The table lists the formation energy and density of states near the Fermi level of 9 crystals of space group C2/m, calculated with PBE in VASP. Unlike the other columns, the mean atomic mass comes from the formula alone.

| crystal | mean atomic mass (u) | formation energy (eV/atom) | DOS within 0.2 eV of the Fermi level (states/eV per atom) |
|---|---|---|---|
| Ni3Ru4 | 82.91 | 0.08 | 1.135 |
| Co6Pd | 65.72 | 0.06 | 1.132 |
| Ga2In3 | 96.78 | 0.04 | 0.409 |
| VNi4Mo | 63.61 | −0.17 | 0.798 |
| NiPdTe4 | 112.59 | −0.27 | 0.517 |
| ZrWSi4 | 64.57 | −0.35 | 0.311 |
| Ga2Pd3Sb2 | 100.32 | −0.41 | 0.402 |
| Zn2BeHg2O5 | 62.09 | −0.93 | 0.157 |
| Zr3HfC4 | 62.53 | −0.95 | 0.147 |

Of these crystals, Ni3Ru4 has the highest formation energy, at 0.08 eV/atom, and Zr3HfC4 the lowest formation energy, at −0.95 eV/atom. Formation energy and density of states near the Fermi level tend to rise together: a higher formation energy mostly means a higher density of states near the Fermi level. Ga2In3 and VNi4Mo run against the tendency. Ga2In3 has the higher formation energy, 0.04 eV/atom against −0.17 eV/atom, yet the lower density of states near the Fermi level, 0.409 states/eV per atom against 0.798 states/eV per atom.